**Poisson's ratio, shear modulus, elastic constant C33 and elastic constant C44 of crystals that contain titanium**

Calculations with PET-OMat-S in UPET gave the Poisson's ratio, shear modulus, elastic constant C33 and elastic constant C44 of 15 crystals that contain titanium shown in the table.

```
crystal     structure  Poisson's ratio  shear modulus (GPa)  C33 (GPa)  C44 (GPa)
LiTiC2O6          R32             0.32                 26.9        123          9
TiNbC            P3m1             0.34                 58.5        315         33
Ti2Nb3N5       I4/mmm             0.31                119.6        517         69
TiTaAg2        P4/mmm             0.35                 42.0        172         75
TiNbAl3Co3      P-4m2             0.33                 55.6        201         79
Ti2TaRu4W      P4/mmm             0.42                 41.7        301         82
Ti2CuAg          P4mm             0.32                 49.3        144         83
TiCu3           Fm-3m             0.38                 37.5        149         88
ZrTiC2         P6_3mc             0.37                 43.3        187         89
ZrTi3Nb2N6     P4/mmm             0.29                128.1        510         92
TiAl2W3C2        P3m1             0.27                100.8        305        118
HfTiVN3          P3m1             0.26                137.3        415        170
Ti6VC2N5          R3m             0.24                164.6        462        178
TiNb2MoN4        P3m1             0.23                198.7        706        202
HfTi2W3N6        P3m1             0.25                185.6        627        207
```

Elastic constant C33 and shear modulus tend to rise together across the table. Ti2TaRu4W departs from the tendency relative to Ti2CuAg: elastic constant C33 301 GPa against 144 GPa, shear modulus 41.7 GPa against 49.3 GPa. Its shear modulus is thus lower although its elastic constant C33 is higher. Another case: Ti2Nb3N5 has a higher elastic constant C33 than HfTiVN3 (517 GPa vs. 415 GPa), while the shear modulus of Ti2Nb3N5 (119.6 GPa) is lower than that of HfTiVN3 (137.3 GPa). Shear modulus ranges from 26.9 GPa for LiTiC2O6 to 198.7 GPa for TiNb2MoN4. The 6 crystals that contain nitrogen have a mean shear modulus of 155.7 GPa. For the others, the mean is 50.6 GPa.